## Computed minimum direct gaps for a set of crystals that contain oxygen

Listed here are 10 crystals that contain oxygen together with their minimum direct gaps, as calculated in FLEUR MaX-R8.1 at the PBE level. All structures used here had previously been relaxed with r2SCAN. The mean atomic mass column is derived from the formula, not from the calculations.

| crystal | structure | minimum direct gap (eV) | mean atomic mass (u) |
|---|---|---|---|
| PbZrO3 | Amm2 | 2.94 | 69 |
| PbZrO3 | cubic perovskite | 2.45 | 69 |
| ZrHf3O8 | P2/m | 3.80 | 63 |
| ZrHfO4 | R-3m | 3.72 | 56 |
| In2O3 | R-3c | 1.24 | 56 |
| Zr3HfO8 | P4/mmm | 3.39 | 48 |
| KScSn2O6 | P4/mmm | 2.45 | 42 |
| SrZrAl2O6 | P4/mmm | 2.34 | 33 |
| Sc2O3 | P-3m1 | 3.88 | 28 |
| Mg2ZnO3 | P-3m1 | 3.28 | 27 |

The minimum direct gap is largest for Sc2O3, at 3.88 eV, and smallest for In2O3, at 1.24 eV. Knowing the mean atomic mass of a crystal in this set gives little indication of its minimum direct gap.